Electron affinity, band gap and ionisation energy of films with (001) faces

Below are the electron affinity, band gap and ionisation energy for 10 films with (001) faces. All values come from HSE06@PBE calculations that I ran in GPAW. Structural relaxation was done separately, with PBE, before the calculations reported here.

| crystal | crystal structure | film | electron affinity (eV) | band gap (eV) | ionisation energy (eV) |
|---|---|---|---|---|---|
| RbH(001) | rock salt | 15.1 Å | 0.67 | 3.579 | 4.2 |
| HfSnO4(001) | P2/c | 10.6 Å | 3.41 | 3.866 | 7.3 |
| Sr2ZrHfO6(001) | P2_1/c | 5.9 Å | 1.54 | 4.653 | 6.2 |
| CaWO4(001) | I4_1/a | 11.5 Å | 3.05 | 5.788 | 8.8 |
| Mg3Si3Se2O7(001) | – | 7 Å, Se at the surface | 3.51 | 2.008 | 5.5 |
| SnSe2(001) | Fd-3m | 5.5 Å | 4.73 | 1.389 | 6.1 |
| NaF(001) | rock salt | 7.0 Å | 0.99 | 7.608 | 8.6 |
| SnSiO4(001) | P2_1 | 9.4 Å | 5.27 | 4.278 | 9.5 |
| ZrO2(001) | P2_1/c | 5.3 Å | 2.45 | 5.816 | 8.3 |
| BaAg2SnSe4(001) | I222 | 12.9 Å | 4.04 | 1.411 | 5.5 |

- Ionisation energy and band gap broadly move together. Most crystals with a higher ionisation energy also have a larger band gap.
- An example against the trend: SnSe2(001) has a higher ionisation energy than RbH(001), 6.1 eV compared with 4.2 eV, and still a smaller band gap, 1.389 eV compared with 3.579 eV.
- I find the largest band gap for NaF(001), 7.608 eV, and the smallest band gap for SnSe2(001), 1.389 eV.
- Sr2ZrHfO6(001) and SnSe2(001) have nearly the same ionisation energy (6.2 eV and 6.1 eV) but clearly different band gaps (4.653 eV and 1.389 eV).